Calculated defect formation energy and maximum shift of a host atom of point defects in crystals that contain molybdenum

The table below lists the defect formation energy and maximum shift of a host atom of 11 point defects in crystals that contain molybdenum, as calculated with LDA in the unnamed plane-wave code.

```
crystal,crystal structure,defect,defect formation energy (eV),max. shift of a host atom (Å)
Nb2MoN3,Cmcm,"C interstitial, cell of 37 atoms",4.597,0.678
Ru3Mo,P6_3/mmc,"Ru vacancy, cell of 23 atoms",2.863,0.041
Zr2NbMoN4,Pmm2,"Nb vacancy, cell of 31 atoms",1.377,0.159
ReMoS4,–,"S vacancy (next to 2 Mo and 1 Re), sheet, cell of 35 atoms",1.508,0.288
Nb2PtIrMo4,Pm,"Nb vacancy (site 1 of 2), cell of 31 atoms",3.038,0.147
MnMoO4,P2/c,"Li interstitial, cell of 25 atoms",-1.870,0.148
WMoSi4,Cmmm,"W vacancy, cell of 47 atoms",3.315,0.070
VMoN2,P6_3/mmc,"Mo vacancy, cell of 31 atoms",2.881,0.141
W3Mo5N8,Pm,"O interstitial, cell of 33 atoms",2.572,0.544
WMoN2,P3m1,"N vacancy (next to 1 Mo and 3 W), cell of 35 atoms",1.829,0.215
MoN,P6_3mc,"Mo vacancy (site 2 of 2), cell of 47 atoms",-0.145,0.164
```

The largest maximum shift of a host atom in the table belongs to the C interstitial in Nb2MoN3 (0.678 Å), the smallest to the Ru vacancy in Ru3Mo (0.041 Å). Within this set of crystals, the defect formation energy gives no reliable indication of the maximum shift of a host atom. Taking separately the 6 crystals that contain nitrogen, one obtains a mean maximum shift of a host atom of 0.317 Å. The other crystals give a mean of 0.139 Å.

Each defect is taken to be neutral, and its energy refers to exchange of atoms with the pure elements.